Below you'll find ionisation energy, electron affinity, band gap and mean nearest-neighbour distance of 7 films that contain oxygen, as calculated with PBEsol in VASP.

```
crystal,crystal structure,film,ionisation energy (eV),electron affinity (eV),band gap (eV),mean nearest-neighbour distance (Å)
Hf2TiO6(010),–,"8 Å, Ti at the surface",4.849,2.54,2.31,1.94
Pt3S2O(101),–,"9 Å, O at the surface",5.316,5.05,0.27,2.15
MgZnCd2O4(11-20),P3m1,6.8 Å,5.644,4.68,0.96,2.00
Y3AlO6(0001),–,"10 Å, Al at the surface",6.251,2.20,4.05,2.04
CaLi2GeO4(100),I-42m,10.3 Å,7.031,3.45,3.58,1.87
Cd2As2O7(110),–,"11 Å, O at the surface",7.305,5.36,1.95,1.80
HfTiO4(010),Pc,9.4 Å,7.619,4.69,2.93,1.89
```

The largest band gap in the table belongs to Y3AlO6(0001) at 4.05 eV, and the smallest to Pt3S2O(101) at 0.27 eV. There is a tendency for electron affinity and band gap to move in opposite directions: where the electron affinity is larger, the band gap is usually smaller. Compare CaLi2GeO4(100) with Hf2TiO6(010): CaLi2GeO4(100) has the larger electron affinity, 3.45 eV against 2.54 eV, while its band gap of 3.58 eV is larger than the 2.31 eV of Hf2TiO6(010). Similar electron affinity doesn't guarantee similar band gap. For MgZnCd2O4(11-20) and HfTiO4(010), the electron affinity is 4.68 eV and 4.69 eV, while the band gap is 0.96 eV and 2.93 eV.